Calculations with PBE in SIESTA 5.4.2 were carried out for 9 crystals that contain tellurium. The table gives the resulting mean nearest-neighbour distance and maximum atomic spin moment.

```json
[
  {"crystal": "Mn3CdTe4", "structure": "P-3m1", "mean nearest-neighbour distance (Å)": 2.93, "max. spin moment of an atom (μB)": 4.4},
  {"crystal": "MnTe", "structure": "I-4m2", "mean nearest-neighbour distance (Å)": 2.73, "max. spin moment of an atom (μB)": 4.5},
  {"crystal": "MnCdTe2", "structure": "R-3m", "mean nearest-neighbour distance (Å)": 2.93, "max. spin moment of an atom (μB)": 4.5},
  {"crystal": "Mg3CdCo2Te6", "structure": "Pm", "mean nearest-neighbour distance (Å)": 2.70, "max. spin moment of an atom (μB)": 2.4},
  {"crystal": "MnCd4Te5", "structure": "Imm2", "mean nearest-neighbour distance (Å)": 2.82, "max. spin moment of an atom (μB)": 4.5},
  {"crystal": "CrTe", "structure": "NiAs type", "mean nearest-neighbour distance (Å)": 2.85, "max. spin moment of an atom (μB)": 3.7},
  {"crystal": "Cd2FeAgTe4", "structure": "Cm", "mean nearest-neighbour distance (Å)": 2.72, "max. spin moment of an atom (μB)": 3.4},
  {"crystal": "NaCrTeS4", "structure": "P2/m", "mean nearest-neighbour distance (Å)": 2.54, "max. spin moment of an atom (μB)": 3.0},
  {"crystal": "Mg3CdNi2Te6", "structure": "Pm", "mean nearest-neighbour distance (Å)": 2.67, "max. spin moment of an atom (μB)": 0.9}
]
```

For the 4 crystals that contain manganese, the maximum atomic spin moment averages 4.5 μB. The corresponding figure for the other crystals is 2.7 μB. As a rule, the crystals whose maximum atomic spin moment is larger are also those whose mean nearest-neighbour distance is larger. The tendency is not without exceptions. One departure from the trend concerns MnTe and Mn3CdTe4. With a maximum atomic spin moment of 4.5 μB, MnTe lies above Mn3CdTe4 at 4.4 μB, but its mean nearest-neighbour distance, 2.73 Å, is smaller than that of Mn3CdTe4, 2.93 Å.